For 15 oxygen interstitials, the defect formation energy and gap between filled and empty levels were calculated with PBE using VASP 6.6.1, and the results are collected in the table below.

```
crystal     crystal structure                                                                       defect  defect formation energy (eV)  gap between filled and empty levels (eV)
In4Sb3As                P-43m                                             O interstitial, cell of 33 atoms                        -1.134                                       0.0
Ge                   P6_3/mmc   O interstitial, +1.5% biaxial strain in the (0001) plane, cell of 37 atoms                        -1.261                                       0.0
Hg2SeS                   P3m1  O interstitial, −0.75% biaxial strain in the (0001) plane, cell of 37 atoms                        -0.166                                       0.0
BaCd2SeC                 P3m1     O interstitial, −1% biaxial strain in the (0001) plane, cell of 31 atoms                        -2.814                                       0.0
In3AsP2                 I-4m2                                             O interstitial, cell of 31 atoms                        -1.405                                       0.2
In5CuSe4S4               Cmm2                                             O interstitial, cell of 29 atoms                        -0.270                                       0.2
KMgBi                  P4/nmm                                             O interstitial, cell of 25 atoms                        -2.506                                       0.5
BiFeO3                    R3c                                             O interstitial, cell of 31 atoms                         1.350                                       0.9
HfSn3C4                 P-43m                                             O interstitial, cell of 33 atoms                        -0.986                                       1.3
NaMnO2                   P2/c                                             O interstitial, cell of 33 atoms                         1.613                                       1.4
ScZnInO4                  R3m                                             O interstitial, cell of 29 atoms                         1.141                                       1.4
BaSrTi2O6                Amm2                                             O interstitial, cell of 31 atoms                         1.630                                       2.0
Ba2LaNbO6                C2/m                                             O interstitial, cell of 31 atoms                         0.535                                       3.0
Mg2SiGeO6                  R3                                             O interstitial, cell of 41 atoms                         2.750                                       3.8
BeO                  wurtzite   O interstitial, +2.4% biaxial strain in the (0001) plane, cell of 37 atoms                         8.709                                       5.7
```

Averaged over the 7 crystals that contain oxygen, the gap between filled and empty levels is 2.6 eV. The remaining crystals average 0.3 eV. Crystals with a higher defect formation energy generally have a larger gap between filled and empty levels as well, although the trend is not without exceptions. Compare the O interstitial in Hg2SeS with the O interstitial in KMgBi: the former has the higher defect formation energy, at -0.166 eV against -2.506 eV, but its gap between filled and empty levels of 0.0 eV is smaller than the 0.5 eV of the O interstitial in KMgBi.

Each defect is neutral, and its energy assumes that atoms are exchanged with the pure elements.